The densities of states near the Fermi level of crystals of four elements

Listed below are the densities of states near the Fermi level of 11 crystals of four elements, as calculated in SIESTA 5.4.2 with RPBE. Prior to these calculations, the crystal structures were relaxed with PBEsol. The mean atomic mass listed in the table is not a result of the calculations but follows directly from the chemical formula.

| crystal | DOS within 0.2 eV of the Fermi level (states/eV per atom) | mean atomic mass (u) |
|---|---|---|
| VMnPb2O6 (Pmm2) | 0.204 | 62 |
| HfTi2CN2 (Imm2) | 0.360 | 52 |
| La2TiCuS6 (Fm-3m) | 0.303 | 58 |
| Mg2AgH3O (P4/mmm) | 0.070 | 25 |
| ZrSi2Ge2C (P3m1) | 0.437 | 51 |
| AlIn3P2N2 (P3m1) | 0.082 | 58 |
| ZrHf2NbSi4 (Pmm2) | 0.471 | 82 |
| Cd4TeSe2S (C2/m) | 0.120 | 96 |
| TiAlBi2O6 (R3) | 0.325 | 59 |
| HfVN2F2 (Pm) | 0.386 | 49 |
| MnFe3Ni2Pt2 (Pmmm) | 0.860 | 91 |

No clear connection between the mean atomic mass and the density of states near the Fermi level can be discerned in these data. The highest density of states near the Fermi level in the table belongs to MnFe3Ni2Pt2, at 0.860 states/eV per atom, while the lowest is that of Mg2AgH3O, at 0.070 states/eV per atom.